For 8 crystals of space group P6_3mc, we calculated the minimum direct gaps with G0W0@PBE, using ABINIT. The results are collected in the table below. The geometries used here come from an earlier relaxation with PBEsol. Unlike the other columns, the mean atomic mass is simply worked out from the formula.

| crystal | minimum direct gap (eV) | mean atomic mass (u) |
|---|---|---|
| KSnSb | 0.74 | 93.2 |
| KSnAs | 0.81 | 77.6 |
| NaSnAs | 0.94 | 72.2 |
| LiZnSb | 0.77 | 64.7 |
| KSnP | 1.67 | 62.9 |
| NaSnP | 1.85 | 57.6 |
| LiBeSb | 1.74 | 45.9 |
| LiFeN | 0.72 | 25.6 |

NaSnP has the largest minimum direct gap in the table, 1.85 eV, and LiFeN the smallest, 0.72 eV. Sorting by the mean atomic mass does not put the minimum direct gap in any recognisable order here. For KSnP 1.67 eV, KSnAs 0.81 eV, KSnSb 0.74 eV, where one element moves down a group, the minimum direct gap falls at every step.